**Computed lattice parameter c, density and volume per atom across crystals of space group Pbcn that contain oxygen**

Using UPET 0.3.1 with PET-OMat-S, we obtained the lattice parameter c, density and volume per atom of 11 crystals of space group Pbcn that contain oxygen, listed below. We list the mean atomic mass for reference. It follows from the formula.

<table>
<tr><th>crystal</th><th>c (Å)</th><th>mean atomic mass (u)</th><th>density (g/cm³)</th><th>volume per atom (Å³)</th></tr>
<tr><td>Y2O3</td><td>5.900</td><td>45.16</td><td>5.2</td><td>14.3</td></tr>
<tr><td>PbO2</td><td>5.556</td><td>79.73</td><td>9.2</td><td>14.4</td></tr>
<tr><td>BiVO4</td><td>5.377</td><td>53.99</td><td>6.5</td><td>13.8</td></tr>
<tr><td>SnO2</td><td>5.308</td><td>50.24</td><td>6.7</td><td>12.4</td></tr>
<tr><td>ZrO2</td><td>5.280</td><td>41.07</td><td>5.4</td><td>12.7</td></tr>
<tr><td>HfO2</td><td>5.253</td><td>70.16</td><td>9.4</td><td>12.4</td></tr>
<tr><td>Al2O3</td><td>4.982</td><td>20.39</td><td>4.0</td><td>8.6</td></tr>
<tr><td>TiO2</td><td>4.932</td><td>26.62</td><td>4.2</td><td>10.5</td></tr>
<tr><td>GeO2</td><td>4.843</td><td>34.88</td><td>6.1</td><td>9.5</td></tr>
<tr><td>TaAlO4</td><td>4.805</td><td>45.32</td><td>7.3</td><td>10.3</td></tr>
<tr><td>SiO2</td><td>4.530</td><td>20.03</td><td>4.2</td><td>7.9</td></tr>
</table>

The lattice parameter c and the volume per atom broadly rise together: where the lattice parameter c is larger, the volume per atom is mostly larger. An exception appears for Al2O3 and TaAlO4, where Al2O3 has the larger lattice parameter c (4.982 Å against 4.805 Å) but a smaller volume per atom (8.6 Å³ against 10.3 Å³).

In this set, the volume per atom spans 7.9 Å³ (SiO2) to 14.4 Å³ (PbO2). The volume per atom shows no steady trend as one element moves down its group (TiO2 10.5 Å³, ZrO2 12.7 Å³, HfO2 12.4 Å³).